Calculated density, lattice parameter c and band gap for crystals of space group R-3c that contain oxygen

The table lists density, lattice parameter c and band gap for 6 crystals of space group R-3c that contain oxygen. All values were calculated with SCAN+rVV10 in VASP.

| crystal | density (g/cm³) | c (Å) | band gap (eV) |
|---|---|---|---|
| TiBiO3 | 8.4 | 12.682 | 0.00 |
| LaGaO3 | 7.3 | 13.335 | 4.37 |
| LaInO3 | 7.2 | 13.993 | 3.60 |
| LuBO3 | 7.0 | 15.945 | 5.67 |
| LaAlO3 | 6.6 | 13.066 | 4.43 |
| ScBO3 | 3.5 | 15.208 | 4.87 |

- The largest lattice parameter c in the table belongs to LuBO3. The smallest belongs to TiBiO3.
- Crystals with a larger band gap mostly have a larger lattice parameter c as well.
- Compare LaAlO3 with LaInO3. LaAlO3 has the larger band gap: 4.43 eV against 3.60 eV. Its lattice parameter c is smaller, though: 13.066 Å against 13.993 Å.